Crystals of space group P-4m2 and their volume per atom, bulk modulus and Poisson's ratio

This table gives calculated volume per atom, bulk modulus and Poisson's ratio for 12 crystals of space group P-4m2. All values come from LDA calculations that we run in GPAW.

| crystal | volume per atom (Å³) | bulk modulus (GPa) | Poisson's ratio |
|---|---|---|---|
| CsRbMgSe2 | 32.948 | 28 | 0.3263 |
| HgCdTe2 | 32.908 | 47 | 0.3533 |
| Ga3InSb4 | 29.044 | 53 | 0.2752 |
| Al2SbAs | 25.255 | 65 | 0.2719 |
| SiGe2Pb | 25.155 | 61 | 0.2733 |
| GaInAs2 | 24.698 | 68 | 0.2836 |
| CdHgS2 | 24.212 | 68 | 0.3824 |
| SiGe3 | 21.603 | 80 | 0.2202 |
| Ga2AsP | 21.156 | 84 | 0.2571 |
| MgZnS2 | 20.127 | 73 | 0.3436 |
| Ge3C | 16.511 | 111 | 0.2440 |
| SiSnC2 | 12.592 | 184 | 0.2187 |

Crystals with a higher Poisson's ratio tend to have a lower bulk modulus. MgZnS2 does not follow this trend. Its Poisson's ratio is higher than that of SiGe2Pb (0.3436 against 0.2733), but its bulk modulus is higher (73 GPa against 61 GPa). CdHgS2 and Ga3InSb4 also break the trend. The Poisson's ratio of CdHgS2 is higher (0.3824 versus 0.2752), yet CdHgS2 has a higher bulk modulus, 68 GPa against 53 GPa. Of all the crystals here, CdHgS2 shows the highest Poisson's ratio, at 0.3824, while SiSnC2 shows the lowest Poisson's ratio, at 0.2187.